This table gives the lattice parameter a and elastic constant C33 of 14 crystals of space group I4_1/a as calculated with PBEsol in VASP.

| crystal | a (Å) | C33 (GPa) |
|---|---|---|
| BaTeO4 | 5.672 | 80 |
| BaWO4 | 5.614 | 83 |
| MoPbO4 | 5.429 | 96 |
| SrWO4 | 5.419 | 104 |
| AgIO4 | 5.285 | 65 |
| Li4PH | 5.270 | 79 |
| AgTcO4 | 5.258 | 73 |
| CaWO4 | 5.234 | 128 |
| BiVO4 | 5.112 | 184 |
| YAsO4 | 4.996 | 225 |
| InAsO4 | 4.856 | 170 |
| HfGeO4 | 4.842 | 349 |
| ZrSiO4 | 4.739 | 342 |
| SnSiO4 | 4.684 | 220 |

In the lattice parameter a column, the top value is found for BaTeO4 and the bottom value for SnSiO4, 5.672 Å and 4.684 Å respectively. The lattice parameter a and the elastic constant C33 move mostly in opposite directions: a larger lattice parameter a usually goes with a lower elastic constant C33. The lattice parameter a of MoPbO4 is larger than that of AgTcO4, 5.429 Å compared with 5.258 Å, and still its elastic constant C33 is higher: 96 GPa for MoPbO4, 73 GPa for AgTcO4. A mean lattice parameter a of 5.422 Å is found for the 3 crystals that contain tungsten, compared with 5.104 Å for all others.